# Change in volume per atom and distance to the site's neighbours of point defects in crystals that contain germanium

Listed below are 18 point defects in crystals that contain germanium with their change in volume per atom and distance to the site's neighbours, all calculated with PBEsol using GPAW.

```
crystal    crystal structure                                              defect  change in volume (%)  mean distance to neighbours (Å)
Si5GeN8                   Pm                           B-doped, cell of 28 atoms                 -2.52                             1.60
Si4Ge3C                  R3m                           P-doped, cell of 32 atoms                 -0.40                             1.85
GeSn3C2               P6_3mc                                            5.56% Ga                 -1.66                             2.15
Ga2GeS                 I-42d                          Si-doped, cell of 32 atoms                 -0.29                             2.40
Si11Ge3                  R3m                          Al-doped, cell of 42 atoms                  0.63                             2.43
Si2Ge                   P3m1                          As-doped, cell of 48 atoms                  0.17                             2.47
SiGe7                   Amm2                          Al-doped, cell of 32 atoms                  0.09                             2.47
SiGe2Pb                  R3m                          Ga-doped, cell of 28 atoms                  0.07                             2.51
CsGeI2Br                Pmm2                                            12.5% Se                 -3.12                             2.52
GePb             zinc blende                                              25% Al                 -7.07                             2.52
CdGeP2                 I-42d                                            12.5% In                  1.12                             2.55
Si3Ge12Sn                 Pm                          In-doped, cell of 32 atoms                  1.29                             2.61
Ge                  P6_3/mmc                                            12.5% In                  4.74                             2.63
WMoSi2Ge2               P4mm                                              25% Ga                  0.20                             2.67
Si9Ge5                   R3m                          Bi-doped, cell of 42 atoms                  1.47                             2.69
SiGe6Sn5                P3m1                                              20% Sb                  2.03                             2.71
WMoSi3Ge                P4mm  16.7% In, +0.75% biaxial strain in the (001) plane                  3.49                             2.73
TaWSi3Ge                Amm2                          Sb-doped, cell of 36 atoms                  1.66                             2.76
```

- The distance to the site's neighbours and the change in volume per atom tend to rise together across the table.
- Compared with Si-doped Ga2GeS, GePb with 25% Al goes against the tendency. Its distance to the site's neighbours is larger (2.52 Å against 2.40 Å), but its change in volume per atom is smaller (-7.07 % against -0.29 %).
- Of all entries, Sb-doped TaWSi3Ge has the largest distance to the site's neighbours (2.76 Å) and B-doped Si5GeN8 the smallest distance to the site's neighbours (1.60 Å).